Formation energy, mean nearest-neighbour distance and effective electron mass calculated for crystals of space group P1 that contain nitrogen

Listed below are 10 crystals of space group P1 that contain nitrogen together with their formation energy, mean nearest-neighbour distance and effective electron mass. These quantities were computed at the PBEsol level, and VASP 6.6.1 was used for all calculations.

| crystal | formation energy (eV/atom) | mean nearest-neighbour distance (Å) | electron mass (mₑ) |
|---|---|---|---|
| ZnCd5W2N8 | -0.078 | 1.9979 | 0.735 |
| ScGa4In3N8 | -0.486 | 1.9944 | 0.134 |
| Si6Ge3Sn3N16 | -0.580 | 1.7725 | 0.339 |
| Al2Ga3InN6 | -0.796 | 1.9240 | 0.199 |
| HfSi4GeN8 | -0.986 | 1.7596 | 0.641 |
| Al4GaInN6 | -1.093 | 1.9144 | 0.251 |
| Mg4Zr2SiGeN8 | -1.100 | 1.9283 | 0.352 |
| YAlGaN3 | -1.232 | 1.9621 | 0.632 |
| Si3GeN4O2 | -1.494 | 1.6842 | 0.497 |
| Y2Sc4AlGaN8 | -1.601 | 2.1430 | 0.276 |

Within this set, the mean nearest-neighbour distance and the formation energy appear to be unrelated. Among the crystals considered, ZnCd5W2N8 has the highest formation energy, at -0.078 eV/atom, while the lowest formation energy, -1.601 eV/atom, is obtained for Y2Sc4AlGaN8.